In the table that follows, 8 crystals of the CdI2 type are listed together with their mean nearest-neighbour distance and product of resistivity and mean free path, as calculated with PBEsol in SIESTA.

```json
[
  {"crystal": "Li2F", "mean nearest-neighbour distance (Å)": 2.034, "resistivity × mean free path (×10⁻¹⁶ Ω m²)": 20.4},
  {"crystal": "Ta2C", "mean nearest-neighbour distance (Å)": 2.178, "resistivity × mean free path (×10⁻¹⁶ Ω m²)": 22.7},
  {"crystal": "Na2F", "mean nearest-neighbour distance (Å)": 2.376, "resistivity × mean free path (×10⁻¹⁶ Ω m²)": 28.4},
  {"crystal": "Ag2F", "mean nearest-neighbour distance (Å)": 2.445, "resistivity × mean free path (×10⁻¹⁶ Ω m²)": 22.8},
  {"crystal": "NiTe2", "mean nearest-neighbour distance (Å)": 2.587, "resistivity × mean free path (×10⁻¹⁶ Ω m²)": 12.4},
  {"crystal": "PtTe2", "mean nearest-neighbour distance (Å)": 2.720, "resistivity × mean free path (×10⁻¹⁶ Ω m²)": 15.6},
  {"crystal": "PdTe2", "mean nearest-neighbour distance (Å)": 2.722, "resistivity × mean free path (×10⁻¹⁶ Ω m²)": 12.5},
  {"crystal": "AsTe2", "mean nearest-neighbour distance (Å)": 2.944, "resistivity × mean free path (×10⁻¹⁶ Ω m²)": 7.3}
]
```

Among the crystals listed, AsTe2 has the largest mean nearest-neighbour distance, at 2.944 Å, whereas the smallest mean nearest-neighbour distance, 2.034 Å, belongs to Li2F. Crystals with a larger mean nearest-neighbour distance tend to have a smaller product of resistivity and mean free path. An exception is provided by Na2F and Li2F. The mean nearest-neighbour distance is larger for Na2F, at 2.376 Å compared with 2.034 Å, yet the product of resistivity and mean free path of Na2F is larger, at 28.4 ×10⁻¹⁶ Ω m² compared with 20.4 ×10⁻¹⁶ Ω m². When one element is exchanged for its heavier homologue down the group, as in NiTe2 2.587 Å, PdTe2 2.722 Å, PtTe2 2.720 Å, the mean nearest-neighbour distance does not change in a single direction.